### Calculated bulk modulus, longitudinal speed of sound and transverse speed of sound for crystals of three elements

This table contains calculated values of bulk modulus, longitudinal speed of sound and transverse speed of sound for 12 crystals of three elements. The calculations used PET-OMat-S and were carried out in UPET.

\begin{tabular}{lrrr}
\hline
crystal & bulk modulus (GPa) & longitudinal speed of sound (km/s) & transverse speed of sound (km/s) \\
\hline
YPt3B (R-3m) & 174 & 4.10 & 1.8 \\
Ti2NbN3 (P-3m1) & 270 & 8.38 & 4.5 \\
Ti2CoSi (F-43m) & 154 & 6.21 & 2.9 \\
Li4InH4 (I4/m) & 37 & 5.18 & 3.1 \\
Ga4SbAs3 (P6\_3mc) & 51 & 4.34 & 2.6 \\
Li18Si7Ge (P3m1) & 38 & 6.77 & 4.2 \\
Si5Ge6Sn (P3m1) & 66 & 5.43 & 3.2 \\
Fe7NiB4 (Cmm2) & 231 & 7.18 & 4.0 \\
CsHg4As3 (P4/mmm) & 22 & 1.95 & 0.9 \\
In2Ni2Pd (P3m1) & 106 & 4.07 & 1.9 \\
Hf2GeSn (R3m) & 84 & 3.30 & 1.4 \\
Co3RuSi8 (R-3m) & 159 & 6.79 & 3.4 \\
\hline
\end{tabular}

Longitudinal speed of sound ranges from 1.95 km/s for CsHg4As3 to 8.38 km/s for Ti2NbN3. The data show a tendency for a higher longitudinal speed of sound to go with a higher transverse speed of sound. YPt3B and In2Ni2Pd deviate from this tendency. YPt3B has the higher longitudinal speed of sound of the two (4.10 km/s against 4.07 km/s), yet its transverse speed of sound is lower than that of In2Ni2Pd (1.8 km/s against 1.9 km/s).